Minimum direct gap, electron affinity and ionisation energy of films that contain oxygen

Here 11 films that contain oxygen appear with their minimum direct gap, electron affinity and ionisation energy, each computed with PBE using CP2K. A relaxation with PBEsol provides the crystal structures used here.

\begin{tabular}{lrrrrr}
\hline
crystal & crystal structure & film & minimum direct gap (eV) & electron affinity (eV) & ionisation energy (eV) \\
\hline
Li2HfO3(010) & C2/c & 4.5 Å & 2.2 & 2.6 & 4.8 \\
TiZnO3(11-20) & R-3 & 5.1 Å & 2.9 & 4.0 & 6.9 \\
ZrTiO4(100) & – & 10 Å, O at the surface & 2.7 & 4.1 & 6.5 \\
YNbO4(100) & P2\_1 & 5.1 Å & 2.9 & 4.1 & 6.9 \\
MgZnCdO3(010) & Cm & 8.3 Å & 1.4 & 4.3 & 5.6 \\
SiO2(100) & Pna2\_1 & 10.2 Å & 2.4 & 4.5 & 6.9 \\
ZnWO4(001) & P2/c & 9.8 Å & 3.1 & 4.8 & 7.8 \\
AlGaIn2O6(11-20) & R-3 & 5.3 Å & 1.6 & 4.9 & 6.4 \\
SiGeO4(110) & I4\_1md & 6.5 Å & 3.0 & 5.5 & 8.5 \\
GaAgO2(11-20) & P3m1 & 9.4 Å & 0.4 & 5.6 & 5.9 \\
ZnSnO3(001) & – & 12 Å, O at the surface & 1.7 & 6.4 & 7.9 \\
\hline
\end{tabular}

Crystals with a larger minimum direct gap mostly have a higher ionisation energy as well. TiZnO3(11-20) and ZnSnO3(001) go against this tendency: TiZnO3(11-20) has the larger minimum direct gap (2.9 eV against 1.7 eV), yet its ionisation energy is lower (6.9 eV against 7.9 eV). ZnWO4(001) has the largest minimum direct gap in the table, 3.1 eV, and GaAgO2(11-20) the smallest, 0.4 eV.